Crystals that contain selenium: formation energy, mean nearest-neighbour distance and density

This table gives calculated values of the formation energy, mean nearest-neighbour distance and density for 19 crystals that contain selenium, obtained with LDA in the unnamed plane-wave code.

```json
[
  {"crystal": "Sc2SeS2", "structure": "I-4m2", "formation energy (eV/atom)": -1.714, "mean nearest-neighbour distance (Å)": 2.476, "density (g/cm³)": 3.393},
  {"crystal": "Mg8Te2Se3S3", "structure": "P3m1", "formation energy (eV/atom)": -1.212, "mean nearest-neighbour distance (Å)": 2.502, "density (g/cm³)": 3.186},
  {"crystal": "ScAlGa2Se6", "structure": "R3", "formation energy (eV/atom)": -0.816, "mean nearest-neighbour distance (Å)": 2.504, "density (g/cm³)": 5.388},
  {"crystal": "Mg2Zn3CdSe6", "structure": "P31m", "formation energy (eV/atom)": -0.813, "mean nearest-neighbour distance (Å)": 2.449, "density (g/cm³)": 4.861},
  {"crystal": "TaMoSe4", "structure": "P-6m2", "formation energy (eV/atom)": -0.773, "mean nearest-neighbour distance (Å)": 2.535, "density (g/cm³)": 8.172},
  {"crystal": "Mo2TeSe2S", "structure": "P3m1", "formation energy (eV/atom)": -0.675, "mean nearest-neighbour distance (Å)": 2.499, "density (g/cm³)": 7.110},
  {"crystal": "Zn4TeSe2S", "structure": "I-42m", "formation energy (eV/atom)": -0.638, "mean nearest-neighbour distance (Å)": 2.368, "density (g/cm³)": 5.468},
  {"crystal": "MgZn3Hg2Se6", "structure": "P31m", "formation energy (eV/atom)": -0.572, "mean nearest-neighbour distance (Å)": 2.459, "density (g/cm³)": 6.286},
  {"crystal": "P2SeO2", "structure": "I4/mmm", "formation energy (eV/atom)": -0.547, "mean nearest-neighbour distance (Å)": 2.162, "density (g/cm³)": 4.807},
  {"crystal": "Sn2Pb2SeS3", "structure": "Fmm2", "formation energy (eV/atom)": -0.544, "mean nearest-neighbour distance (Å)": 2.828, "density (g/cm³)": 6.914},
  {"crystal": "Cd6TeSe3S2", "structure": "P3m1", "formation energy (eV/atom)": -0.540, "mean nearest-neighbour distance (Å)": 2.562, "density (g/cm³)": 5.678},
  {"crystal": "SnPb3Se4", "structure": "Pm-3m", "formation energy (eV/atom)": -0.504, "mean nearest-neighbour distance (Å)": 3.005, "density (g/cm³)": 8.082},
  {"crystal": "Pt3Se4S2", "structure": "R3", "formation energy (eV/atom)": -0.458, "mean nearest-neighbour distance (Å)": 2.440, "density (g/cm³)": 9.680},
  {"crystal": "In16Se5S7", "structure": "Pm", "formation energy (eV/atom)": -0.458, "mean nearest-neighbour distance (Å)": 2.620, "density (g/cm³)": 5.882},
  {"crystal": "Ta2Te3Se", "structure": "P3m1", "formation energy (eV/atom)": -0.455, "mean nearest-neighbour distance (Å)": 2.697, "density (g/cm³)": 9.611},
  {"crystal": "Pt2Se3S", "structure": "P3m1", "formation energy (eV/atom)": -0.447, "mean nearest-neighbour distance (Å)": 2.465, "density (g/cm³)": 9.837},
  {"crystal": "ZnCdTeSe", "structure": "R3m", "formation energy (eV/atom)": -0.413, "mean nearest-neighbour distance (Å)": 2.554, "density (g/cm³)": 5.905},
  {"crystal": "PdPt3Te5Se3", "structure": "R3", "formation energy (eV/atom)": -0.288, "mean nearest-neighbour distance (Å)": 2.607, "density (g/cm³)": 10.027},
  {"crystal": "GaAsTeSe2", "structure": "R3m", "formation energy (eV/atom)": -0.252, "mean nearest-neighbour distance (Å)": 2.644, "density (g/cm³)": 6.338}
]
```

Sorted by formation energy, the crystals fall roughly into the same order by density. A higher formation energy usually comes with a higher density. In16Se5S7 and TaMoSe4 run against this tendency. Although the formation energy of In16Se5S7 is higher, -0.458 eV/atom as against -0.773 eV/atom, its density (5.882 g/cm³) is lower than that of TaMoSe4 (8.172 g/cm³). Although the formation energy of In16Se5S7 (-0.458 eV/atom) is close to that of Ta2Te3Se (-0.455 eV/atom), the density of In16Se5S7 is 5.882 g/cm³, clearly different from the 9.611 g/cm³ of Ta2Te3Se. Averaged over the 3 crystals that contain platinum, the density is 9.848 g/cm³, compared with 6.068 g/cm³ for the rest.